Here we have 15 crystals of space group R-3 that contain oxygen, and for each one the elastic constant C11, Poisson's ratio, bulk modulus and elastic constant C13 were calculated with PET-OMAD-S, using UPET.

<table>
<tr><th>crystal</th><th>C11 (GPa)</th><th>Poisson's ratio</th><th>bulk modulus (GPa)</th><th>C13 (GPa)</th></tr>
<tr><td>ZrCu2WO6</td><td>353</td><td>0.346</td><td>207.9</td><td>156.60</td></tr>
<tr><td>ZnGeO3</td><td>349</td><td>0.365</td><td>180.5</td><td>99.63</td></tr>
<tr><td>Li2TaAsO6</td><td>292</td><td>0.232</td><td>163.5</td><td>124.55</td></tr>
<tr><td>CdTiO3</td><td>281</td><td>0.362</td><td>162.7</td><td>107.07</td></tr>
<tr><td>In6MoO12</td><td>230</td><td>0.319</td><td>157.7</td><td>115.97</td></tr>
<tr><td>MgSnB2O6</td><td>335</td><td>0.250</td><td>145.7</td><td>72.36</td></tr>
<tr><td>ZrCdO3</td><td>258</td><td>0.361</td><td>145.1</td><td>89.37</td></tr>
<tr><td>Li2NbVO6</td><td>277</td><td>0.225</td><td>144.0</td><td>89.73</td></tr>
<tr><td>Li2TaNbO6</td><td>250</td><td>0.236</td><td>140.0</td><td>102.22</td></tr>
<tr><td>CaSnB2O6</td><td>257</td><td>0.287</td><td>121.4</td><td>75.14</td></tr>
<tr><td>CaMgGe2O6</td><td>283</td><td>0.254</td><td>111.6</td><td>34.43</td></tr>
<tr><td>MgCdC2O6</td><td>220</td><td>0.304</td><td>106.4</td><td>69.94</td></tr>
<tr><td>MoTe3O12</td><td>208</td><td>0.182</td><td>102.8</td><td>74.29</td></tr>
<tr><td>LiTaO3</td><td>223</td><td>0.332</td><td>88.0</td><td>23.90</td></tr>
<tr><td>CrW3O12</td><td>118</td><td>-0.036</td><td>34.5</td><td>-11.92</td></tr>
</table>

ZrCu2WO6 comes out with the highest elastic constant C11 in the table, 353 GPa, while CrW3O12 has the lowest, 118 GPa. There is a tendency here: where the elastic constant C11 is higher, the bulk modulus is usually higher too. Compare CaMgGe2O6 with In6MoO12. The elastic constant C11 is higher for CaMgGe2O6 (283 GPa against 230 GPa), but the bulk modulus of CaMgGe2O6 is lower (111.6 GPa against 157.7 GPa).